The table lists 12 crystals that contain oxygen with their density, volume per atom and formation energy, calculated with PBE in the unnamed plane-wave code.

```
crystal,density (g/cm³),volume per atom (Å³),formation energy (eV/atom)
RuWO4 (P-42_1m),8.74,11.043,-1.579
ZnPt3S4O2 (Amm2),8.35,16.119,-0.389
SrGe2PbO6 (P4/mmm),7.65,11.641,-1.717
NdGdV2O6 (P4/mmm),7.26,11.416,-2.782
ZrHfTi2O8 (Amm2),6.31,10.824,-3.101
GaInO3 (Cm),6.09,12.676,-1.591
Zn4GaInO7 (P6_3/mmc),5.81,12.260,-1.525
Cu2O (Cmcm),5.75,13.783,-0.299
MgZn2O3 (P2/m),5.63,9.984,-1.744
Zr2SiGeO8 (Cmmm),5.18,10.985,-2.602
Ca2TiSnO6 (P4/mmm),4.53,12.576,-2.550
Li4Mn3FeAs4O16 (Pm),4.02,11.851,-1.512
```

A higher formation energy tends to go with a larger volume per atom in this table. RuWO4 and Ca2TiSnO6 go against this tendency: RuWO4 has the higher formation energy (-1.579 eV/atom against -2.550 eV/atom), yet its volume per atom, 11.043 Å³, is smaller than that of Ca2TiSnO6, 12.576 Å³. Of all entries, ZnPt3S4O2 has the largest volume per atom (16.119 Å³) and MgZn2O3 has the smallest (9.984 Å³). Volumes from PBE tend to be a little larger than measured ones, which makes the densities slightly too low.